This table gives calculated density of states near the Fermi level and mean nearest-neighbour distance for 14 films that contain rubidium. The calculations used PBEsol and were run in VASP 6.6.1.

```
crystal	crystal structure	film	DOS within 0.2 eV of the Fermi level (states/eV per atom)	mean nearest-neighbour distance (Å)
RbHg2(100)	Imma	8.0 Å	0.52	3.2365
CsRb2(110)	–	8 Å, Rb at the surface	1.16	4.9050
CsRb3Ba2(010)	–	13 Å, Ba at the surface	1.58	4.6897
Rb2SnPbTe4(100)	–	7 Å, Rb at the surface	0.69	3.0980
Rb2BaZn6Sn6(100)	–	7 Å, Rb at the surface	0.46	2.8771
Rb3Ba2O10(100)	–	10 Å, Ba at the surface	1.80	1.8096
CsRb(010)	–	13 Å, Cs at the surface	1.06	4.9685
RbNaTl2(001)	–	8 Å, Rb at the surface	0.73	3.3503
CsRb3(110)	Fm-3m	16.0 Å	0.97	4.8752
Rb3K2O10(100)	–	10 Å, K at the surface	1.99	1.7966
RbFe2As2(101)	I4/mmm	10.7 Å	0.82	2.5098
Rb2AgCl3(001)	–	8 Å, Rb at the surface	0.16	2.7791
CsRb3Na2(010)	–	13 Å, Na at the surface	0.99	4.4570
RbO2(100)	–	10 Å, Rb at the surface	1.97	1.8057
```

The highest density of states near the Fermi level belongs to Rb3K2O10(100) (1.99 states/eV per atom), the lowest density of states near the Fermi level to Rb2AgCl3(001) (0.16 states/eV per atom). The mean nearest-neighbour distance and the density of states near the Fermi level show no clear relation in this table. In the table, 3 crystals contain oxygen. Their mean density of states near the Fermi level is 1.92 states/eV per atom, compared with 0.83 states/eV per atom for the rest.